Phonon-limited resistivity at 300 K, maximum zone-centre phonon frequency without LO shift and Drude plasma energy of crystals that contain hafnium

The table below lists the phonon-limited resistivity at 300 K, maximum zone-centre phonon frequency without LO shift and Drude plasma energy of 10 crystals that contain hafnium, all calculated with PBEsol in the unnamed code.

| crystal | resistivity from phonons at 300 K (μΩ cm) | max. phonon at Γ, no LO shift (cm⁻¹) | Drude plasma energy (eV) |
|---|---|---|---|
| ZrHf2CN2 (P3m1) | 13.4 | 603.9 | 7.0 |
| YHfN2 (R-3m) | 10.7 | 560.7 | 6.4 |
| HfSi2 (Fddd) | 11.3 | 381.3 | 5.7 |
| HfTaN2 (P-6m2) | 21.5 | 659.0 | 4.5 |
| HfZn3 (Fm-3m) | 21.4 | 188.2 | 4.4 |
| HfVWC2 (R3m) | 20.2 | 679.6 | 4.2 |
| HfNbSi2 (R-3m) | 50.4 | 387.2 | 4.1 |
| HfTiSi (P4/nmm) | 33.7 | 366.0 | 3.9 |
| ZrHf2TiN2 (Amm2) | 27.0 | 583.6 | 3.8 |
| HfMoSi (Ima2) | 48.3 | 412.2 | 2.3 |

The maximum zone-centre phonon frequency without LO shift spans from 188.2 cm⁻¹ for HfZn3 up to 679.6 cm⁻¹ for HfVWC2. If we set the maximum zone-centre phonon frequency without LO shift against the phonon-limited resistivity at 300 K, no clear pattern emerges for these crystals.

If we separate out the 4 crystals that contain nitrogen, their mean maximum zone-centre phonon frequency without LO shift is 601.8 cm⁻¹, against 402.4 cm⁻¹ for the rest. A close match in maximum zone-centre phonon frequency without LO shift does not guarantee one in phonon-limited resistivity at 300 K. HfSi2 and HfNbSi2, at 381.3 cm⁻¹ and 387.2 cm⁻¹, have phonon-limited resistivities at 300 K of 11.3 μΩ cm and 50.4 μΩ cm.